Calculated band gap, effective hole mass and minimum optical phonon frequency across crystals of three elements

Below are 12 crystals of three elements. For each one the table gives the band gap, effective hole mass and minimum optical phonon frequency, as calculated with rVV10 in the unnamed plane-wave code.

```
crystal           band gap (eV)  hole mass (mₑ)  min. optical phonon at Γ (cm⁻¹)
GeSnF4 (P2_1)              3.69             3.0                            57.91
BiTeBr (Pnma)              1.11             2.3                            19.03
ZnPb2F6 (I4/mmm)           3.42             1.2                           -47.07
InB2N3 (Fmm2)              2.09             1.1                           -80.84
H3C3S (P2_1/c)             1.31             0.9                            17.52
Hf3TiS8 (P-3m1)            0.42             0.8                           -51.86
SrSnO2 (P4mm)              1.26             0.7                           137.99
In2SiS3 (P-1)              1.43             0.6                            33.55
AlB5As6 (P-62m)            0.42             0.5                          -134.87
SnPBr (P3m1)               0.32             0.5                            27.98
ZnPbTe2 (P3m1)             0.33             0.4                            16.27
GeSnS2 (Pmn2_1)            0.90             0.4                            40.28
```

In most cases, the crystals with a larger band gap also show a larger effective hole mass. Exceptions exist. For In2SiS3, the band gap is 1.43 eV and the effective hole mass 0.6 mₑ, for BiTeBr they are 1.11 eV and 2.3 mₑ, so the band gap of In2SiS3 is larger while its effective hole mass is smaller. GeSnS2 also breaks the pattern relative to SnPBr. With 0.90 eV, its band gap is larger than the 0.32 eV of SnPBr, while its effective hole mass is smaller, at 0.4 mₑ compared with 0.5 mₑ.

Negative values in the phonon frequency table are imaginary frequencies. Where they appear, the structure is not stable as given.